The electron affinity, ionisation energy, minimum direct gap and surface energy listed here for 12 films with (110) faces are calculated values. We obtained them with LDA in Quantum ESPRESSO.

```
crystal,crystal structure,film,electron affinity (eV),ionisation energy (eV),minimum direct gap (eV),surface energy (J/m²)
CaF2(110),fluorite,9.4 Å,1.133,7.0,5.85,0.8
RbKCl2(110),P4/mmm,12.5 Å,1.449,6.3,4.82,0.2
HfO2(110),rutile,6.8 Å,3.857,7.8,3.97,1.1
Mg3ZnS4(110),P4/mmm,10.2 Å,4.082,5.5,1.74,0.5
GaN(110),zinc blende,9.5 Å,4.372,6.1,1.73,2.2
ScAlN2(110),P4/mmm,10.7 Å,2.706,3.9,1.17,1.3
AlSb(110),zinc blende,19.5 Å,4.444,5.0,1.17,0.7
CsKO(110),half-Heusler,4.7 Å,1.438,2.6,1.15,0.2
Sc3AlInN5(110),I4mm,4.4 Å,3.269,4.0,0.77,1.3
PbSe(110),rock salt,13.1 Å,4.133,4.8,0.70,0.5
Pb2SeS(110),P4/mmm,8.9 Å,3.950,4.5,0.55,0.4
GaSb(110),zinc blende,17.1 Å,4.296,4.6,0.53,0.6
```

The electron affinity is almost the same for GaN(110) (4.372 eV) and AlSb(110) (4.444 eV), yet the surface energy differs clearly, 2.2 J/m² against 0.7 J/m². The electron affinity and the surface energy do not follow each other in any clear way here. Of the crystals in the table, 3 contain nitrogen. Their surface energy averages 1.6 J/m², while the other crystals average 0.6 J/m².